The following longitudinal speed of sound and Debye temperature of 13 crystals that contain aluminium were calculated with VASP 6.6.1 at the PBEsol level.

| crystal | structure | longitudinal speed of sound (km/s) | elastic Debye temperature (K) |
|---|---|---|---|
| Al2O3 | R3m | 10.034 | 876 |
| Al2BP3 | Imm2 | 8.561 | 632 |
| AlP | zinc blende | 7.929 | 535 |
| TiAl | P2/m | 7.179 | 528 |
| Ti3Al2Mo | P-3m1 | 6.785 | 487 |
| Sr2AlBiO6 | P4/mmm | 6.347 | 529 |
| NbAl2Ru | I-4m2 | 6.101 | 388 |
| Al3NiRhIr | P4mm | 5.913 | 440 |
| Al4CoOs3 | Im-3m | 5.787 | 446 |
| YAlGe | I4_1md | 5.487 | 382 |
| AlIn4P5 | R3m | 5.147 | 321 |
| ZnAlCdAgS4 | I-4 | 4.892 | 281 |
| Lu2MgAl | Heusler | 3.932 | 270 |

Among these crystals, the highest Debye temperature belongs to Al2O3 and the lowest Debye temperature to Lu2MgAl. As a rule, though not strictly, longitudinal speeds of sound and Debye temperatures rise together in this table. The tendency does not hold for NbAl2Ru and Al4CoOs3. With a higher longitudinal speed of sound (6.101 km/s against 5.787 km/s), NbAl2Ru still has a lower Debye temperature (388 K against 446 K).

Whether all of these crystals can be made is beyond what such calculations show. A few exist only as computed structures.